Crystals of space group Cmmm: maximum atomic spin moments

What follows is a table of maximum atomic spin moments for 9 crystals of space group Cmmm, computed with HSE06 in VASP 6.6.1. The structures were not relaxed with the same method. That step had been done with PBE beforehand. I should add that the mean atomic mass was not calculated in the runs. You get it from the formula alone.

| crystal | mean atomic mass (u) | max. spin moment of an atom (μB) |
|---|---|---|
| MnSiO4 | 24.5 | 2.90 |
| CoNiF4 | 32.3 | 2.78 |
| MnWO4 | 50.5 | 4.27 |
| BaEuAl8 | 50.5 | 6.72 |
| MnPbO4 | 54.4 | 3.11 |
| RuPbSe4 | 104.0 | 1.37 |
| MnSnO4 | 39.6 | 3.05 |
| MnGeO4 | 31.9 | 2.95 |
| FeCoF4 | 31.8 | 3.73 |

Knowing the maximum atomic spin moment of a crystal here tells you little about its mean atomic mass. The maximum atomic spin moment is largest for BaEuAl8 (6.72 μB) and smallest for RuPbSe4 (1.37 μB). Look at MnSiO4 2.90 μB, MnGeO4 2.95 μB, MnSnO4 3.05 μB, MnPbO4 3.11 μB, where just one element goes down the periodic table within its group. The maximum atomic spin moment increases throughout.